# Calculated density and density of states near the Fermi level of crystals of three elements

The values below are density and density of states near the Fermi level of 16 crystals of three elements, computed with rev-vdW-DF2 as implemented in VASP 6.6.1.

```
crystal	density (g/cm³)	DOS within 0.2 eV of the Fermi level (states/eV per atom)
TaGa2Ni (I4/mmm)	10.70	1.22
AlFe3C (Pm-3m)	6.57	1.00
TaNbTe4 (P-6m2)	8.08	0.98
TaSeS (R3m)	7.82	0.78
WSbBr (P-6m2)	9.62	0.78
TiNbSe4 (P-6m2)	5.92	0.72
Sb4PI (P4mm)	6.03	0.50
NbCrSe4 (P2/m)	6.04	0.46
LaNi2As2 (I4/mmm)	7.82	0.46
Zr2SnTe6 (P-3m1)	6.39	0.36
MnPb2N2 (I4/mmm)	8.65	0.27
Ag4NCl (P-6m2)	7.91	0.24
CuSn3O4 (P4mm)	6.00	0.22
Nb2PdS6 (C2/m)	4.67	0.17
Zn4Se3S (Pmm2)	5.31	0.16
InPN2 (Pmmn)	4.56	0.14
```

Of all entries, TaGa2Ni has the highest density, 10.70 g/cm³, and InPN2 the lowest, 4.56 g/cm³. Most crystals with a higher density of states near the Fermi level also show a higher density, although the pattern is not strict. Compare TiNbSe4 and Ag4NCl: the density of states near the Fermi level is 0.72 states/eV per atom for TiNbSe4 and 0.24 states/eV per atom for Ag4NCl, yet the density of TiNbSe4, 5.92 g/cm³, is lower than that of Ag4NCl, 7.91 g/cm³. The tendency also fails for AlFe3C relative to MnPb2N2: despite a higher density of states near the Fermi level (1.00 states/eV per atom against 0.27 states/eV per atom), AlFe3C shows a lower density, namely 6.57 g/cm³ against 8.65 g/cm³. The mean density is 8.87 g/cm³ among the 3 crystals that contain tantalum and 6.58 g/cm³ among the others.